The table below lists the distance to the site's neighbours, change in volume per atom and maximum gap near the Fermi level of 9 zirconium-doped crystals that contain oxygen, all calculated with PBEsol in the unnamed plane-wave code.

```
crystal     crystal structure                      defect  mean distance to neighbours (Å)  change in volume (%)  max. gap near the Fermi level (eV)
LuTa2InO8                  P2  Zr-doped, cell of 48 atoms                            2.119                -0.170                                3.50
HfNb3O6                   R-3  Zr-doped, cell of 40 atoms                            2.100                 0.130                                0.97
ScTaO4                   Pnc2  Zr-doped, cell of 24 atoms                            2.098                 0.612                                3.35
Sc3Zn2InO8                 Cm  Zr-doped, cell of 28 atoms                            2.024                 1.331                                2.24
TaNbO5                   P2/m  Zr-doped, cell of 28 atoms                            2.077                 1.384                                2.11
TiZnO3                    R3c  Zr-doped, cell of 40 atoms                            2.019                 1.806                                2.94
BaTiO3                   Amm2  Zr-doped, cell of 40 atoms                            2.083                 1.969                                2.26
Ba3V2O8                  R-3m  Zr-doped, cell of 26 atoms                            1.945                 2.984                                3.08
Al3InO6                    R3  Zr-doped, cell of 40 atoms                            2.078                 3.904                                3.16
```

If you plot the distance to the site's neighbours against the change in volume per atom, most points follow a falling trend, so a larger change in volume per atom usually means a smaller distance to the site's neighbours. Not every pair follows the trend. Compare Zr-doped BaTiO3 and Zr-doped Sc3Zn2InO8: the change in volume per atom is 1.969 % for Zr-doped BaTiO3 and 1.331 % for Zr-doped Sc3Zn2InO8, while the distance to the site's neighbours is 2.083 Å and 2.024 Å, so here the distance to the site's neighbours is larger for the crystal whose change in volume per atom is larger. For the 3 crystals in the table that contain tantalum, the change in volume per atom averages 0.609 %. The other crystals have a mean change in volume per atom of 2.021 %. As for the change in volume per atom, the two ends of the range are marked by Zr-doped Al3InO6 with 3.904 % and by Zr-doped LuTa2InO8 with -0.170 %.